Outward shift of the neighbours and maximum shift of a host atom for a set of bromine vacancies

This table contains 8 bromine vacancies. Their outward shift of the neighbours and maximum shift of a host atom were computed with PET-OMat-S in UPET 0.3.1.

| crystal | crystal structure | defect | mean outward shift of neighbours (Å) | max. shift of a host atom (Å) |
|---|---|---|---|---|
| LiBr | rock salt | Br vacancy, cell of 53 atoms | 0.275 | 0.275 |
| TaAsBr | – | Br vacancy, sheet, cell of 35 atoms | 0.708 | 1.274 |
| MoSBr | F-43m | Br vacancy, cell of 23 atoms | 0.083 | 0.105 |
| CdBr2 | – | Br vacancy, sheet, cell of 35 atoms | 0.343 | 0.343 |
| KSn2Br5 | I4/mcm | Br vacancy (4-fold site), cell of 31 atoms | 0.136 | 0.700 |
| Li4BrCl3 | Cmmm | Br vacancy, cell of 31 atoms | -0.071 | 0.086 |
| RbBr | rock salt | Br vacancy, cell of 31 atoms | 0.139 | 0.139 |
| Cs2BrCl | P4/mmm | Br vacancy, +1.2% biaxial strain in the (001) plane, cell of 31 atoms | -0.002 | 0.192 |

In most cases, the maximum shift of a host atom is larger where the outward shift of the neighbours is larger. An exception is formed by the Br vacancy in LiBr and the Br vacancy in KSn2Br5: the Br vacancy in LiBr has the larger outward shift of the neighbours (0.275 Å against 0.136 Å), yet its maximum shift of a host atom is smaller (0.275 Å against 0.700 Å). The largest outward shift of the neighbours in the table is found for the Br vacancy in TaAsBr (0.708 Å), the smallest for the Br vacancy in Li4BrCl3 (-0.071 Å).